# Calculated mean nearest-neighbour distance, density and formation energy of crystals that contain tin

Listed below are the mean nearest-neighbour distance, density and formation energy of 9 crystals that contain tin, as calculated with PBEsol in the unnamed plane-wave code.

| crystal | structure | mean nearest-neighbour distance (Å) | density (g/cm³) | formation energy (eV/atom) |
|---|---|---|---|---|
| SnPb5Se2S4 | P1 | 2.915 | 7.6 | −0.54 |
| GeSnO2 | R-3m | 2.401 | 6.4 | −0.77 |
| CaCu2Sn2 | I4/mmm | 2.724 | 6.4 | −0.30 |
| SiSn2Pb | P2_1/m | 2.629 | 6.1 | 0.21 |
| GeSn4Te2S3 | Cm | 2.852 | 5.8 | −0.34 |
| TiW2SnS8 | C2/m | 2.414 | 5.5 | −0.73 |
| ZnCuAgSnS4 | I-4 | 2.333 | 4.8 | −0.44 |
| Si2Sn | I4_1/amd | 2.459 | 4.0 | 0.14 |
| Si3SnO8 | R3m | 1.632 | 2.3 | −2.38 |

A broad positive relation between mean nearest-neighbour distance and density is seen: the crystals with a larger mean nearest-neighbour distance mostly show a higher density. An exception to this tendency is provided by GeSn4Te2S3 and GeSnO2: GeSn4Te2S3 has the larger mean nearest-neighbour distance of the two (2.852 Å against 2.401 Å), yet its density (5.8 g/cm³) is lower than that of GeSnO2 (6.4 g/cm³). Values of the density range from 2.3 g/cm³ for Si3SnO8 to 7.6 g/cm³ for SnPb5Se2S4.